### Crystals of three elements: net spin moment per atom and density of states near the Fermi level

The table below holds 6 crystals of three elements. Its columns give the net spin moment per atom and density of states near the Fermi level. The values come from calculations with PBEsol in Quantum ESPRESSO 7.5. The atomic positions and cells had already been relaxed with PBE. The column for mean atomic mass comes from the chemical formula alone.

```
crystal	structure	mean atomic mass (u)	net moment per atom (μB)	DOS within 0.2 eV of the Fermi level (states/eV per atom)
SrCr2As2	I4/mmm	68	0.000	0.693
HfV3N4	Cmmm	48	0.144	0.702
La2CoO4	I4/mmm	57	0.269	0.463
KFe2As2	I4/mmm	60	0.324	0.864
Ni2PdPt	P4/mmm	105	0.559	1.553
Mn2FeCo	F-43m	56	1.696	1.068
```

Crystals with a larger net spin moment per atom mostly have a higher density of states near the Fermi level as well. This is a tendency, not a strict rule. One exception is La2CoO4 against SrCr2As2. La2CoO4 has the larger net spin moment per atom (0.269 μB against 0.000 μB). Yet its density of states near the Fermi level is lower: 0.463 states/eV per atom against 0.693 states/eV per atom.